Table of mean nearest-neighbour distance and density for crystals of space group Cm that contain selenium

Calculated values (PBEsol, GPAW 26.7.0) of the mean nearest-neighbour distance and density for 18 crystals of space group Cm that contain selenium follow. The formula alone determines the mean atomic mass given in the table.

```
crystal       mean nearest-neighbour distance (Å)  density (g/cm³)  mean atomic mass (u)
Ge2BiSbTe4Se                                2.802             6.62                118.37
HgPb4SeS4                                   2.690             7.92                123.66
KLiAg6Se4                                   2.677             6.22                 84.10
Cd5HgTe3Se3                                 2.675             6.16                115.20
Ge6TeSe5                                    2.672             5.88                 79.85
Ge3TeSeS                                    2.623             5.66                 76.09
Hg2SeS                                      2.583             7.79                128.05
GaCuTeSe                                    2.555             6.89                 84.96
Cd2SeS                                      2.550             5.31                 83.96
Mg3ZnSe4                                    2.504             3.74                 56.77
Cu6Te5Se                                    2.493             6.65                 91.52
MgZn2CdSe4                                  2.482             4.91                 72.92
AlGaSe3                                     2.446             5.01                 66.72
Li2AsPSe4                                   2.412             4.51                 54.46
Cu2HgSnSe3S                                 2.381             6.35                 89.42
Li2GeSe3                                    2.354             3.83                 53.90
Zn2SeS                                      2.352             4.84                 60.45
Zn8TeSeS6                                   2.342             4.65                 57.62
```

As a rule, a higher density goes with a higher mean atomic mass, though not in every case. The tendency fails for GaCuTeSe and Cd5HgTe3Se3. Although GaCuTeSe has the higher density (6.89 g/cm³ against 6.16 g/cm³), its mean atomic mass is lower (84.96 u against 115.20 u). Why is Cd5HgTe3Se3 less dense than GaCuTeSe despite heavier atoms? Its volume per atom is larger (31.0 Å³ against 20.5 Å³), and this accounts for the difference. Of all entries, HgPb4SeS4 has the highest density, at 7.92 g/cm³, and Mg3ZnSe4 the lowest, at 3.74 g/cm³.